# Densities of states near the Fermi level in crystals that contain silicon

This table reports calculated densities of states near the Fermi level for 12 crystals that contain silicon. The calculations used rSCAN in GPAW. The crystal structures had been relaxed beforehand with PBE. The mean atomic mass follows from the formula alone and was not calculated.

```
crystal    structure  DOS within 0.2 eV of the Fermi level (states/eV per atom)  mean atomic mass (u)
Pt4Si3Ge3      P-6m2                                                      0.333                   108
Si7C           P-43m                                                      0.027                    26
Ti2SiGe         Pmmm                                                      0.528                    49
TiCr2Si6        C222                                                      0.525                    36
MoSiGe          I4mm                                                      0.097                    66
TiPdSi2       Pmn2_1                                                      0.399                    53
NbSiC2        P6_3mc                                                      0.392                    36
Mn3FeSi4          R3                                                      0.365                    42
Pt2SiGe       P2_1/m                                                      0.247                   123
Pt2SiGe       Pmn2_1                                                      0.230                   123
TiTaSiGe        Pmmm                                                      0.435                    82
ZrTa2Si6        C222                                                      0.202                    69
```

The density of states near the Fermi level shows no systematic dependence on the mean atomic mass among these crystals.